**Results for crystals that contain hafnium: density and volume per atom**

This table holds calculated density and volume per atom for 12 crystals that contain hafnium. The calculations used optB88-vdW and were run in CP2K 2026.2. The mean atomic mass column is derived from the formulas, not from the calculations.

```
crystal     structure  mean atomic mass (u)  density (g/cm³)  volume per atom (Å³)
HfTa3C4          Pmmm                 96.17           14.030                 11.38
Hf3Ti2WN6        C2/m                 74.92           11.613                 10.71
HfTi2GeO8          P3                 39.57            2.661                 24.69
HfMoP2          P-3m1                 84.10            8.545                 16.34
Zr3HfN4          Cmmm                 63.52            8.809                 11.97
HfTiBrN2Cl         Pm                 61.62            5.406                 18.93
HfVWC3          P-3m1                 74.88           11.790                 10.55
HfTiN2Cl2      P2_1/m                 54.21            5.005                 17.99
HfSn3S8            Cm                 65.92            4.657                 23.51
Hf6GeSnC6         R3m                 95.31            9.165                 17.27
Hf2Ti2C3N         R3m                 62.84            9.368                 11.14
ZrHf2C3        I4/mmm                 80.71           10.513                 12.75
```

Where the density is higher, the volume per atom is mostly smaller. Against this trend, HfTa3C4 has a volume per atom of 11.38 Å³, which is larger than the 10.71 Å³ of Hf3Ti2WN6, although its density of 14.030 g/cm³ is higher than the 11.613 g/cm³ of Hf3Ti2WN6. Heavier atoms make HfTa3C4 the denser crystal. With 96.17 u on average against 74.92 u for Hf3Ti2WN6, the mass outweighs the larger volume per atom of HfTa3C4, since density is mean atomic mass divided by volume per atom. The largest volume per atom in the table belongs to HfTi2GeO8 (24.69 Å³), the smallest to HfVWC3 (10.55 Å³). Crystals that contain carbon (5 of them) average 12.62 Å³ in volume per atom, while the others average 17.73 Å³.